The following table holds band gaps of 7 crystals with the antifluorite structure, as computed with r2SCAN in VASP 6.6.1. Unlike the other columns, the mean atomic mass is read off the formula rather than computed.

| crystal | mean atomic mass (u) | band gap (eV) |
|---|---|---|
| Ca2Si | 36 | 0.8 |
| Mg2Si | 26 | 0.5 |
| Cu2Te | 85 | 0.3 |
| Sr2C | 62 | 0.1 |
| Si2Sn | 58 | 0.0 |
| Be2Si | 15 | 0.0 |
| Si2Sb | 59 | 0.0 |

Comparing the band gap with the mean atomic mass across the table reveals no clear pattern. Down one group of the periodic table the band gap increases step by step: Be2Si 0.0 eV, Mg2Si 0.5 eV, Ca2Si 0.8 eV.